Minimum direct gaps for a set of crystals of space group R3m

The values in the table come from MS2 calculations in VASP and give the minimum direct gaps of 6 crystals of space group R3m. We use crystal structures that were relaxed beforehand with PBE. The formula fixes the mean atomic mass, so this column does not depend on the calculations.

| crystal | minimum direct gap (eV) | mean atomic mass (u) |
|---|---|---|
| CuAgIBr | 0.87 | 95 |
| Al3InSb4 | 1.04 | 85 |
| NaAgIBr | 2.41 | 84 |
| LiAgIBr | 2.46 | 80 |
| RbAgIBr | 2.56 | 100 |
| KAgIBr | 2.60 | 88 |

We find no clear connection between the mean atomic mass and the minimum direct gap of these crystals. Calculations of this kind do not show whether all of these crystals can be made, and some of them exist only on paper.